What follows is a table of volume per atom and density of states near the Fermi level for 15 crystals that contain titanium, all of it calculated with r2SCAN+SOC in the unnamed plane-wave code.

```
crystal	structure	volume per atom (Å³)	DOS within 0.2 eV of the Fermi level (states/eV per atom)
Ti3Sn	P6_3/mmc	17.82	1.03
TiAg	P4/nmm	17.12	0.40
TiAu7Pt	Imm2	17.01	0.63
Ti3Mo2	R-3m	16.20	1.18
TiTaAl5W	P4/mmm	15.75	0.44
TiP	P6_3/mmc	15.47	0.38
HfTi2WSi4	Pm	14.98	0.47
TiWSi2Ge2	F222	14.61	0.34
TiTaAlC	P6_3mc	14.00	0.33
Ti2GaN	P6_3/mmc	12.89	0.40
Ti2SiN	P6_3/mmc	12.23	0.33
TiMoN	Imma	11.98	0.58
Ti3TaC4	Pm-3m	10.39	0.21
Ti3WC4	I4/mmm	10.10	0.28
Ti2VC3	Immm	9.68	0.32
```

Of all the crystals in the table, Ti3Sn has the largest volume per atom, 17.82 Å³. The smallest volume per atom, 9.68 Å³, belongs to Ti2VC3. I see a general tendency for the density of states near the Fermi level to be higher when the volume per atom is larger. It is a tendency, not a law. TiP and TiMoN break the pattern. With 15.47 Å³, TiP has the larger volume per atom (against 11.98 Å³ for TiMoN), while its density of states near the Fermi level of 0.38 states/eV per atom is lower than the 0.58 states/eV per atom of TiMoN. A second exception involves TiAg and HfTi2WSi4: TiAg has the larger volume per atom (17.12 Å³ against 14.98 Å³), yet its density of states near the Fermi level of 0.40 states/eV per atom is lower than the 0.47 states/eV per atom of HfTi2WSi4. Splitting the table in two, I get a mean volume per atom of 11.04 Å³ for the 4 crystals that contain carbon and of 15.10 Å³ for the rest. I should add that calculations of this kind say nothing about whether every one of these crystals can be made. Some exist only on paper.